Below you will find volume per atom and shear modulus of 12 crystals that contain zirconium. The numbers come from MACE-MPA-0+D3(BJ) calculations run in MACE 0.3.16.

| crystal | structure | volume per atom (Å³) | shear modulus (GPa) |
|---|---|---|---|
| ZrPbBi2O6 | R3 | 16.01 | 18 |
| ZrTiO4 | Pmc2_1 | 18.42 | 23 |
| ZrTiSn2S8 | P2 | 21.52 | 23 |
| ZrHf2TiS8 | P2/m | 21.17 | 26 |
| ZrSiN2O | Cc | 15.35 | 38 |
| ZrTeO4 | Cmmm | 13.70 | 57 |
| ZrHfSN2 | Cm | 13.87 | 59 |
| KLaZr2O6 | Pmm2 | 14.47 | 69 |
| NaLaZr2O6 | P4/mmm | 14.15 | 69 |
| BaSrZrSnO6 | P4mm | 14.43 | 85 |
| BaZrO3 | cubic perovskite | 15.17 | 89 |
| ZrSi2Ge4SnO16 | Cm | 9.86 | 127 |

Sorting by volume per atom mostly sorts by shear modulus in reverse: crystals with a larger volume per atom generally show a lower shear modulus. Compare BaZrO3 with ZrTeO4: BaZrO3 has the larger volume per atom, 15.17 Å³ against 13.70 Å³, and still its shear modulus is higher, 89 GPa against 57 GPa. For ZrSiN2O and BaZrO3 the volume per atom is almost equal (15.35 Å³ vs. 15.17 Å³), whereas the shear modulus is clearly different (38 GPa vs. 89 GPa). Taking the 3 crystals that contain titanium as one group, their mean volume per atom is 20.37 Å³, while the rest of the table averages 14.11 Å³. ZrTiSn2S8 comes out on top for volume per atom with 21.52 Å³, while ZrSi2Ge4SnO16 sits at the bottom with 9.86 Å³.

Keep in mind that these calculations cannot show whether all of these crystals can be made. Some of them exist only on paper.